A table of density, Debye temperature and shear modulus for crystals of space group R3m that contain sulfur

What follows is a table of 13 crystals of space group R3m that contain sulfur with their density, Debye temperature and shear modulus, each value calculated with PET-OMat-S in UPET 0.3.1.

| crystal | density (g/cm³) | elastic Debye temperature (K) | shear modulus (GPa) |
|---|---|---|---|
| NaSbSeS | 4.27 | 251.4 | 21.0 |
| CuGeTeS | 6.14 | 210.2 | 17.7 |
| CrCdS2 | 4.07 | 171.1 | 8.5 |
| MgZn2Cd2S5 | 3.88 | 281.9 | 22.5 |
| ZnCd4Te3S2 | 5.20 | 184.7 | 15.6 |
| CdZnS2 | 4.35 | 274.5 | 23.9 |
| Mg5Se4S | 2.98 | 258.4 | 15.7 |
| Zn2Hg6Te6SeS | 6.98 | 147.9 | 14.1 |
| GeSnSeS | 5.08 | 229.8 | 20.9 |
| Ge4SnTe4S | 5.66 | 192.0 | 17.6 |
| GeSn4Te4S | 5.89 | 149.9 | 11.7 |
| KCrSeS | 3.77 | 333.6 | 30.4 |
| Zn5SeS4 | 4.25 | 333.7 | 32.5 |

The density and the Debye temperature broadly run against each other here, so that a higher density usually comes with a lower Debye temperature. Not every pair fits, though. GeSnSeS has a density of 5.08 g/cm³ and CrCdS2 one of 4.07 g/cm³, so GeSnSeS is the one with the higher density, and still its Debye temperature of 229.8 K is higher than the 171.1 K of CrCdS2. Among the crystals that contain tellurium, of which there are 5, the mean density comes to 5.97 g/cm³. The other crystals have a mean of 4.08 g/cm³.

Calculations of this kind don't show whether all of these crystals can actually be made, and some of them exist only on paper.